For 16 oxygen vacancies the table gives maximum gap near the Fermi level and maximum shift of a host atom. The numbers were calculated with r2SCAN+rVV10, run in the unnamed plane-wave code.

```
crystal	crystal structure	defect	max. gap near the Fermi level (eV)	max. shift of a host atom (Å)
ScNbPb2O6	Amm2	O vacancy (next to 1 Nb), cell of 29 atoms	1.66	0.694
Mg2ZnCdO4	P4/mmm	O vacancy (next to 2 Cd and 4 Mg), cell of 31 atoms	1.76	0.647
Ti2SnPb3O9	Cm	O vacancy (site 2 of 6), cell of 44 atoms	2.23	0.497
Na2O	antifluorite	O vacancy, cell of 47 atoms	1.66	0.130
CaCl2O4	–	O vacancy, sheet, cell of 27 atoms	3.14	0.637
SrTiO3	cubic perovskite	O vacancy, cell of 39 atoms	2.41	0.107
Ba3SrMo4O16	P1	O vacancy (site 2 of 16), cell of 23 atoms	2.69	0.269
Y2ScAlO6	R3	O vacancy (next to 1 Al, 1 Sc and 2 Y), cell of 39 atoms	2.98	0.071
CrO3	Ama2	O vacancy (site 2 of 3), cell of 31 atoms	0.97	1.148
Mg14Ge5O24	Pbam	O vacancy (site 3 of 9), cell of 85 atoms	3.10	0.197
MoO3	P2_1/m	O vacancy (site 2 of 3), cell of 31 atoms	1.48	0.176
Zr2N2O	P2_1/m	O vacancy, cell of 39 atoms	0.97	0.486
TiO2	Fd-3m	O vacancy, cell of 23 atoms	2.77	0.153
CoAgO2	P6_3/mmc	O vacancy, cell of 31 atoms	1.06	0.633
MgH2O2	P-3m1	O vacancy, cell of 44 atoms	5.33	0.922
Mg6NiO8	Fm-3m	O vacancy (5-fold site), cell of 59 atoms	0.60	0.225
```

Plot maximum shift of a host atom against maximum gap near the Fermi level for this set and you get a scatter without an obvious trend. The O vacancy in CaCl2O4 and the O vacancy in Mg14Ge5O24 have nearly the same maximum gap near the Fermi level, 3.14 eV and 3.10 eV, but clearly different maximum shifts of a host atom, 0.637 Å and 0.197 Å.